The following table collects calculated values of the formation energy and band gap for 11 crystals that contain cadmium. Each value was obtained with r2SCAN, as implemented in GPAW 26.7.0.

```
crystal	formation energy (eV/atom)	band gap (eV)
CdCu2SnTeSe3 (Amm2)	-0.393	0.00
Cd2Sn3O8 (C2/m)	-1.661	1.85
Cd5HgS6 (P3m1)	-0.726	1.08
Mg2Cd2HgTe3Se2 (C2)	-0.768	1.41
Ca3Cd8 (Im-3m)	-0.262	0.00
Cd2Hg3Te4Se (C2)	-0.380	0.16
ZnCdSn6Te8 (I4/mmm)	-0.251	0.00
Zn2Cd3Te5 (Imm2)	-0.558	1.29
Mg2CdGeO4 (Cm)	-1.746	0.51
Mg2ZnCd3Te2Se4 (Cm)	-0.920	1.32
MgZn2CdS4 (Cm)	-1.107	2.52
```

Averaged over the 4 crystals that contain magnesium, the band gap is 1.44 eV. The remaining crystals average 0.63 eV. Crystals with a larger band gap tend to have a lower formation energy. The tendency does not hold for Mg2Cd2HgTe3Se2 and Mg2CdGeO4. Of the two, Mg2Cd2HgTe3Se2 has the larger band gap, at 1.41 eV compared with 0.51 eV. Its formation energy, however, is higher: -0.768 eV/atom compared with -1.746 eV/atom.